## Computed effective hole masses for crystals of space group R3

This entry gives the calculated effective hole masses for 10 crystals of space group R3, obtained with r2SCAN in VASP. The crystal structures come from an earlier relaxation with a different method, PBE. The mean atomic mass listed here derives from the formula and needs no calculation.

| crystal | mean atomic mass (u) | hole mass (mₑ) |
|---|---|---|
| HfZn2SnO6 | 52 | 4.65 |
| CaSc2SnO6 | 34 | 2.96 |
| Li2TaNbO6 | 38 | 2.00 |
| YGa2BiO6 | 53 | 1.91 |
| Al2GaInO6 | 33 | 1.86 |
| ZnPdPb2O6 | 68 | 1.71 |
| ScFeBi2O6 | 61 | 1.66 |
| MgSeO | 40 | 1.17 |
| HfAg2WS6 | 77 | 0.79 |
| NaLiTa2Se6 | 87 | 0.62 |

Of all entries, HfZn2SnO6 has the largest effective hole mass (4.65 mₑ) and NaLiTa2Se6 the smallest effective hole mass (0.62 mₑ). Crystals with a higher mean atomic mass tend to have a smaller effective hole mass, though not in every case. Compared with Al2GaInO6, HfZn2SnO6 has a higher mean atomic mass (52 u against 33 u) and still an effective hole mass that is larger (4.65 mₑ against 1.86 mₑ).